## Results for point defects in crystals that contain magnesium: outward shift of the neighbours, maximum shift of a host atom and defect formation energy

The table below contains 19 point defects in crystals that contain magnesium, together with their outward shift of the neighbours, maximum shift of a host atom and defect formation energy as calculated in SevenNet with SevenNet-0.

\begin{tabular}{lrrrrr}
\hline
crystal & crystal structure & defect & mean outward shift of neighbours (Å) & max. shift of a host atom (Å) & defect formation energy (eV) \\
\hline
MgZnCd2O4 & Amm2 & Zn vacancy, cell of 31 atoms & 0.386 & 0.6 & 5.04 \\
Mg5Zn3O8 & C2/m & O vacancy (site 3 of 4), cell of 31 atoms & -0.078 & 0.5 & 5.27 \\
MgSnP2 & I-42d & Sn vacancy, cell of 31 atoms & -0.465 & 0.5 & 3.79 \\
MgZnSiO4 & Imma & Si-on-Mg antisite, cell of 28 atoms & -0.029 & 0.5 & 4.10 \\
Mg5ZnS6 & Cmmm & Mg vacancy (site 3 of 3), cell of 23 atoms & 0.086 & 0.3 & 4.46 \\
CaLi4MgSi2 & R3m & Ca-on-Li antisite (next to 3 Li and 3 Si), cell of 32 atoms & 0.195 & 0.3 & 0.08 \\
MgF2 & P4\_2/mnm & F vacancy, cell of 23 atoms & 0.187 & 0.3 & 5.14 \\
CaMgHf2P4 & P4/mmm & Ca vacancy, cell of 31 atoms & -0.222 & 0.2 & 3.02 \\
Mg2NCl & R-3m & Mg vacancy, cell of 27 atoms & 0.201 & 0.2 & 4.34 \\
Mg2GeO4 & Imma & O vacancy (site 4 of 4), cell of 27 atoms & -0.195 & 0.2 & 4.58 \\
Mg2SiGeN4 & Pc & Ge-on-Mg antisite (site 2 of 2), cell of 32 atoms & 0.088 & 0.2 & 3.45 \\
Mg3Zn2CdO6 & P3m1 & O vacancy (site 6 of 6), cell of 35 atoms & -0.105 & 0.2 & 4.98 \\
Mg2ZnCdTe4 & Cm & Cd-on-Zn antisite, cell of 32 atoms & 0.151 & 0.2 & 0.01 \\
MgZnSn2O6 & R3 & Zn vacancy, cell of 39 atoms & 0.134 & 0.1 & 4.94 \\
La2MgIn9 & P-3m1 & Mg-on-In antisite (next to 8 In, 3 La and 1 Mg), cell of 36 atoms & -0.030 & 0.1 & 0.23 \\
MgO & P6\_3/mmc & O vacancy, cell of 31 atoms & 0.011 & 0.1 & 6.33 \\
MgZnO2 & P3m1 & O vacancy (site 2 of 6), cell of 35 atoms & 0.005 & 0.0 & 6.62 \\
MgZn3O4 & Pm-3m & Mg-on-Zn antisite, cell of 32 atoms & -0.029 & 0.0 & -2.77 \\
MgZnSnO4 & Imma & Zn-on-Mg antisite, cell of 28 atoms & 0.004 & 0.0 & 2.51 \\
\hline
\end{tabular}

The highest defect formation energy in the table belongs to the O vacancy in MgZnO2, at 6.62 eV, and the lowest to the Mg-on-Zn antisite in MgZn3O4, at -2.77 eV. No clear connection between the maximum shift of a host atom and the defect formation energy can be seen among these crystals. The defects are neutral, and their energies refer to atoms exchanged with the pure elements.